The table below collects the change in volume per atom and distance to the site's neighbours for 15 sulfur-doped crystals that contain nitrogen. Every value comes from a PBEsol calculation carried out in VASP 6.6.1.

```
crystal    crystal structure                                                                 defect  change in volume (%)  mean distance to neighbours (Å)
Al6P5N                  P31m                                              S-doped, cell of 36 atoms                 -0.15                            2.394
InN                   Cmc2_1  S-doped, −2.25% biaxial strain in the (11-20) plane, cell of 32 atoms                  2.31                            2.487
AlGa3PN3                P3m1                                              S-doped, cell of 32 atoms                  4.62                            2.306
Si5GeN8                 R-3m                                              S-doped, cell of 28 atoms                  5.13                            2.194
Ge3N4                  Fd-3m                                              S-doped, cell of 28 atoms                  4.95                            2.316
ZrHf3N4                Pm-3m                                              S-doped, cell of 32 atoms                  3.03                            2.439
Sc2InN3                 Immm     S-doped, +2.4% biaxial strain in the (001) plane, cell of 30 atoms                  1.87                            2.499
ThN                rock salt                                              S-doped, cell of 32 atoms                  2.07                            2.712
AlGa2N3                I-4m2                                              S-doped, cell of 30 atoms                  4.21                            2.275
AlGaIn4N6               P3m1                                              S-doped, cell of 36 atoms                  3.19                            2.418
Al2GaN3               Cmc2_1                                              S-doped, cell of 36 atoms                  4.48                            2.265
Zr2HfCN2               P-3m1                                              S-doped, cell of 24 atoms                  2.89                            2.454
AlInSbN                  R3m                                              S-doped, cell of 28 atoms                 -1.71                            2.499
TaNO                  P2_1/c                                              S-doped, cell of 24 atoms                  4.68                            2.341
WMoN2               P6_3/mmc                                              S-doped, cell of 32 atoms                  2.72                            2.302
```

The distance to the site's neighbours is largest for S-doped ThN, with 2.712 Å, and smallest for S-doped Si5GeN8, with 2.194 Å. A larger distance to the site's neighbours mostly goes together with a smaller change in volume per atom in this set, with some exceptions. Set against S-doped Al6P5N, S-doped InN breaks the pattern: with 2.487 Å its distance to the site's neighbours is larger than the 2.394 Å of S-doped Al6P5N, but with 2.31 % its change in volume per atom is larger than the -0.15 % of S-doped Al6P5N.